### Table of quasiparticle mass enhancement and Sommerfeld coefficient for crystals of space group P4/nmm

Below are calculated quasiparticle mass enhancement and Sommerfeld coefficient for 7 crystals of space group P4/nmm. The values come from PBEsol+DMFT calculations run in w2dynamics 1.1.5 on the bands of Quantum ESPRESSO 7.5. The structures used here come from an earlier relaxation with r2SCAN. The DMFT results are for the paramagnetic state at 600 K. The column for mean atomic mass is derived from the formula alone.

| crystal | mass enhancement | Sommerfeld coefficient γ (mJ/(K²·mol of atoms)) | mean atomic mass (u) |
|---|---|---|---|
| TiVAs | 1.341 | 2.09 | 57.9 |
| ZrCoBC | 1.322 | 0.69 | 43.2 |
| TiHg | 1.392 | 4.79 | 124.2 |
| TiCu | 1.133 | 1.70 | 55.7 |
| TaNbN | 1.064 | 1.44 | 96.0 |
| NiSiGe | 1.078 | 0.81 | 53.1 |
| TaNi | 1.106 | 1.44 | 119.8 |

A larger Sommerfeld coefficient mostly goes with a higher mean atomic mass. TiVAs has a larger Sommerfeld coefficient than TaNi, 2.09 mJ/(K²·mol of atoms) against 1.44 mJ/(K²·mol of atoms), but a lower mean atomic mass, 57.9 u against 119.8 u. This runs against the trend. In the table, ZrCoBC has the smallest Sommerfeld coefficient, 0.69 mJ/(K²·mol of atoms), and TiHg the largest, 4.79 mJ/(K²·mol of atoms). Splitting the table into the 3 crystals that contain titanium and the rest gives mean Sommerfeld coefficients of 2.86 mJ/(K²·mol of atoms) and 1.09 mJ/(K²·mol of atoms).